Crystals that contain zinc: effective hole mass, effective electron mass and minimum direct gap

Here we look at 14 crystals that contain zinc. Their effective hole mass, effective electron mass and minimum direct gap were calculated with PBE+D3 in CP2K 2026.2 and are given in the table. The geometries were not relaxed in this step, but earlier with PBEsol. We list the mean atomic mass for reference. It is worked out from the formula, not from the calculations.

```
crystal       structure  mean atomic mass (u)  hole mass (mₑ)  electron mass (mₑ)  minimum direct gap (eV)
Zn3CdO4              Cm                  46.6             0.3                0.09                    0.356
Zn2Cd2TeSe3          Cm                  90.0             0.2                0.07                    0.384
Mg2ZnHg2Te5          Cm                 115.3             0.2                0.07                    0.692
Zn2Cd4Se3S3        P3m1                  76.1             0.3                0.10                    0.746
Mg2Zn2Te3Se          Pm                  80.1             0.3                0.11                    0.836
ZnSiN2              R3m                  30.4             0.6                0.27                    0.919
MgZn5O6            P31m                  37.3             0.6                0.19                    1.152
MgZn4CdTe6           C2                  97.0             0.2                0.10                    1.296
MgZn4CdSe6           C2                  72.7             0.3                0.11                    1.321
Mg3Zn5Se4S4          Pm                  52.7             0.4                0.16                    1.875
Zn4Si2GeSnN8         P1                  38.8             0.7                0.24                    2.058
MgZn4CdS6            C2                  49.2             0.4                0.18                    2.095
Zn2SiGeN4            Pc                  35.9             1.1                0.26                    2.866
Mg5Zn2O7           C2/m                  26.0             1.5                0.31                    3.355
```

The series MgZn4CdS6 0.18 mₑ, MgZn4CdSe6 0.11 mₑ, MgZn4CdTe6 0.10 mₑ swaps one element for the next one down its group, and each step lowers the effective electron mass. The effective electron mass and the effective hole mass mostly rise together here. ZnSiN2 and Zn4Si2GeSnN8 go against this. Although ZnSiN2 has the larger effective electron mass of the two, 0.27 mₑ against 0.24 mₑ, its effective hole mass is smaller, 0.6 mₑ against 0.7 mₑ.